# Calculated minimum direct gap, formation energy, density and volume per atom of crystals that contain aluminium

The table lists the minimum direct gap, formation energy, density and volume per atom of 14 crystals that contain aluminium, calculated with PBE in VASP 6.6.1.

| crystal | structure | minimum direct gap (eV) | formation energy (eV/atom) | density (g/cm³) | volume per atom (Å³) |
|---|---|---|---|---|---|
| LuScAl2O6 | R3 | 4.75 | -3.245 | 5.8 | 10.66 |
| ScZn2Al3O8 | Cm | 2.80 | -2.607 | 4.3 | 10.57 |
| Y3Sc3AlN7 | R3m | 1.00 | -1.632 | 5.0 | 12.45 |
| Y5Al2N7 | R-3m | 0.76 | -1.394 | 5.5 | 12.97 |
| Y3AlInN5 | Cm | 1.89 | -1.106 | 5.6 | 14.07 |
| Sc2AlInN4 | I-4m2 | 1.57 | -1.038 | 5.3 | 11.29 |
| Al2GaBN4 | Pm | 3.55 | -0.911 | 4.1 | 9.68 |
| AlGa4N5 | Cm | 1.96 | -0.646 | 5.4 | 11.54 |
| Al5InP6 | Cm | 1.86 | -0.550 | 2.8 | 21.68 |
| Al5As4P | Imm2 | 1.46 | -0.513 | 3.4 | 22.97 |
| AlGa3P4 | P-43m | 1.72 | -0.473 | 3.6 | 20.85 |
| Al4SbP3 | P-43m | 0.57 | -0.452 | 2.9 | 22.95 |
| Al3InSb4 | Pm | 0.66 | -0.141 | 4.5 | 31.65 |
| InAlSb2 | P-4m2 | 0.27 | -0.133 | 4.8 | 33.15 |

As a rule, the minimum direct gap is smaller for the crystals whose volume per atom is larger. The tendency does not hold for Al5InP6 and Y3Sc3AlN7. Although Al5InP6 has the larger volume per atom, 21.68 Å³ against 12.45 Å³, its minimum direct gap of 1.86 eV is larger than the 1.00 eV of Y3Sc3AlN7. For the 3 crystals that contain antimony, the mean minimum direct gap is 0.50 eV, compared with 2.12 eV for the others.

As a rule, PBE volumes are slightly larger than measured, so the densities are slightly low.